Using SevenNet 0.13.0 with SevenNet-0+D3(BJ), the maximum shift of a host atom and outward shift of the neighbours were calculated for each of 12 fluorine vacancies, and the table records the results.

```
crystal   crystal structure                                      defect  max. shift of a host atom (Å)  mean outward shift of neighbours (Å)
Mg3ZnF8                Pmmm   F vacancy (site 2 of 4), cell of 35 atoms                            0.2                                 0.093
K2NaAlF6              Fm-3m                 F vacancy, cell of 39 atoms                            0.2                                 0.130
AlF3              ReO3 type                 F vacancy, cell of 31 atoms                            0.1                                 0.066
SrCaF4                 R-3m  F vacancy (10-fold site), cell of 23 atoms                            0.2                                -0.056
CdF2               fluorite                 F vacancy, cell of 23 atoms                            0.2                                 0.061
Cs2MnF6               Fm-3m                 F vacancy, cell of 35 atoms                            0.2                                 0.020
Li2MnF6            P4_2/mnm   F vacancy (site 2 of 2), cell of 35 atoms                            0.3                                 0.184
SbOF                   Pnma                 F vacancy, cell of 23 atoms                            0.3                                -0.304
Li2HfF6               P-31m                 F vacancy, cell of 26 atoms                            0.3                                 0.226
ZnF2                   Pbcn                 F vacancy, cell of 23 atoms                            0.2                                 0.098
KMgF3      cubic perovskite                 F vacancy, cell of 39 atoms                            0.1                                 0.104
CaF2               fluorite                 F vacancy, cell of 23 atoms                            0.0                                 0.027
```

Sorting the crystals by outward shift of the neighbours left their maximum shift of a host atom values in no recognisable order. The largest outward shift of the neighbours in the table belonged to the F vacancy in Li2HfF6, at 0.226 Å, while the F vacancy in SbOF had the smallest outward shift of the neighbours, at -0.304 Å.